### Calculated values of density and mean nearest-neighbour distance for crystals of three elements

For 16 crystals of three elements, we calculated the density and mean nearest-neighbour distance with SevenNet-0, using SevenNet. The results are given below. No calculation enters the mean atomic mass, which is fixed by the chemical formula.

```
crystal          structure  density (g/cm³)  mean atomic mass (u)  mean nearest-neighbour distance (Å)
Al2PN                 P3m1             2.76                  24.7                                2.011
Na3BS3                C2/c             1.97                  25.1                                2.255
TiVO4               I4_1md             4.27                  27.1                                1.944
Sc3GaN4               C2/m             4.87                  32.6                                2.182
MgZn2O3              I-4m2             4.54                  33.8                                1.998
Al5Cu4Ag                Cm             5.58                  49.7                                2.489
Cu4SO                P-43m             5.36                  50.4                                1.877
NbVC                P2_1/m             6.68                  52.0                                2.082
CsBaH3    cubic perovskite             3.41                  54.7                                2.763
Fe2Co2Ni              C2/m             8.60                  57.6                                2.478
Co3PtSi4                R3             8.45                  60.5                                2.341
MnCo2Ge            Heusler             8.65                  61.4                                2.483
ZrNbFe4              F-43m             8.09                  67.9                                2.593
TaNbN2               P-3m1            11.41                  75.5                                2.213
YNiBi         half-Heusler             8.63                 118.9                                2.814
CdSiBi2              I-42d             6.65                 139.6                                2.791
```

The mean nearest-neighbour distance spans from 1.877 Å for Cu4SO to 2.814 Å for YNiBi. The mean nearest-neighbour distance mostly increases together with the mean atomic mass. Cu4SO departs from this trend. Its mean atomic mass is higher than that of Na3BS3 (50.4 u against 25.1 u), yet its mean nearest-neighbour distance is smaller (1.877 Å against 2.255 Å). TaNbN2 and Al5Cu4Ag likewise do not follow the tendency. The mean atomic mass is higher for TaNbN2 (75.5 u) than for Al5Cu4Ag (49.7 u), whereas the mean nearest-neighbour distance is smaller for TaNbN2 (2.213 Å) than for Al5Cu4Ag (2.489 Å). Al5Cu4Ag and Cu4SO have nearly the same mean atomic mass (49.7 u and 50.4 u) but clearly different values of the mean nearest-neighbour distance (2.489 Å and 1.877 Å).